Each row of the table corresponds to one of 8 crystals that contain molybdenum and gives its maximum zone-centre phonon frequency without LO shift and formation energy. The values were calculated with LDA using VASP.

| crystal | structure | max. phonon at Γ, no LO shift (cm⁻¹) | formation energy (eV/atom) |
|---|---|---|---|
| AgMo | WC type | 209.1 | 0.4742 |
| NbNiWMo | F-43m | 230.3 | 0.1249 |
| NiMo3 | Pm-3n | 313.9 | 0.0157 |
| AlNi2Mo | Heusler | 314.7 | -0.2228 |
| InMo3S3 | P6_3/m | 372.4 | -0.6297 |
| MoC | rock salt | 411.2 | 0.0798 |
| TiMoSi2 | Pmm2 | 439.6 | -0.4636 |
| NbMoN2 | P6_3/mmc | 619.0 | -1.1634 |

A higher maximum zone-centre phonon frequency without LO shift mostly goes together with a lower formation energy in this set, with some exceptions. An example that runs the other way is MoC, whose maximum zone-centre phonon frequency without LO shift of 411.2 cm⁻¹ is higher than the 314.7 cm⁻¹ of AlNi2Mo, while its formation energy, 0.0798 eV/atom, is higher than the -0.2228 eV/atom found for AlNi2Mo. The formation energy is highest for AgMo, with 0.4742 eV/atom, and lowest for NbMoN2, with -1.1634 eV/atom.